Calculated elastic constant C11, elastic constant C33 and formation energy for crystals that contain silicon

Below are the elastic constant C11, elastic constant C33 and formation energy of 13 crystals that contain silicon. All values were calculated with SevenNet-l3i5+D3(BJ) using SevenNet 0.13.0.

```
crystal,C11 (GPa),C33 (GPa),formation energy (eV/atom)
Na2La2Si3O10 (I4/mmm),164.04,165,-2.82
Sr3TaGa3Si2O14 (P321),146.71,189,-2.74
TiSiC2 (P6_3mc),271.30,263,-0.11
Ca2TiSiO6 (P4/mmm),388.12,322,-3.05
MgSiO3 (R3c),433.64,346,-2.72
TiSi4C5 (R3m),338.85,369,-0.23
Si5PbC6 (P3m1),353.85,375,0.11
ZnSiN2 (R3m),337.83,386,-0.62
ZrSi4C5 (R3m),334.43,390,-0.13
SiGeSn2O8 (I-4m2),336.00,407,-1.88
Hf2SiGeO8 (I-4m2),398.84,458,-2.96
Ti2SiGeO8 (I-4m2),369.38,461,-2.54
SiC (wurtzite),401.40,469,-0.31
```

The highest formation energy in the table belongs to Si5PbC6 (0.11 eV/atom), the lowest to Ca2TiSiO6 (−3.05 eV/atom). No clear relation between elastic constant C33 and formation energy can be seen in this table. Averaged over the 7 crystals that contain oxygen, the formation energy is −2.67 eV/atom. For the rest it is −0.21 eV/atom. The elastic constant C33 of Ti2SiGeO8 is 461 GPa, close to the 469 GPa of SiC, yet the formation energy is −2.54 eV/atom against −0.31 eV/atom.